## Computed density and lattice parameter a for crystals of space group Fm-3m that contain copper

These are calculated values, not measured ones: density and lattice parameter a for 14 crystals of space group Fm-3m that contain copper, computed with PBE using VASP 6.6.1. Unlike the other columns, the mean atomic mass comes from the formula, not from the calculations.

\begin{tabular}{lrrr}
\hline
crystal & mean atomic mass (u) & density (g/cm³) & a (Å) \\
\hline
Al7Cu & 31.6 & 3.34 & 7.950 \\
Sc3Cu & 49.6 & 3.98 & 6.915 \\
Cu6O & 56.8 & 6.32 & 7.475 \\
AlCu6 & 58.3 & 7.16 & 7.234 \\
CuSn3 & 104.9 & 7.30 & 7.256 \\
Cu & 63.5 & 7.31 & 5.574 \\
Cu3O & 51.7 & 7.67 & 5.635 \\
Cu3C & 50.7 & 7.91 & 5.541 \\
Mn3Cu & 57.1 & 8.56 & 5.617 \\
Cu3Ru & 72.9 & 9.54 & 5.878 \\
CuMo3 & 87.8 & 9.71 & 6.217 \\
Ta3Cu & 151.6 & 14.91 & 6.467 \\
CuW3 & 153.8 & 16.69 & 6.256 \\
CuPt7 & 178.6 & 19.54 & 7.861 \\
\hline
\end{tabular}

There is a tendency for the mean atomic mass to be higher where the density is higher. An exception to this is Cu3C compared with AlCu6. Its density is higher (7.91 g/cm³ against 7.16 g/cm³), and still its mean atomic mass (50.7 u) is lower than that of AlCu6 (58.3 u). AlCu6 is less dense than Cu3C even though its atoms are heavier. The reason is the volume per atom: 13.5 Å³ for AlCu6 against 10.6 Å³ for Cu3C. Density is mean atomic mass divided by volume per atom, so the extra volume more than cancels the extra mass. Al7Cu sits at the low end with a density of 3.34 g/cm³, and CuPt7 at the high end with 19.54 g/cm³. Measured volumes are usually slightly smaller than those from PBE, so the calculated densities are slightly too low.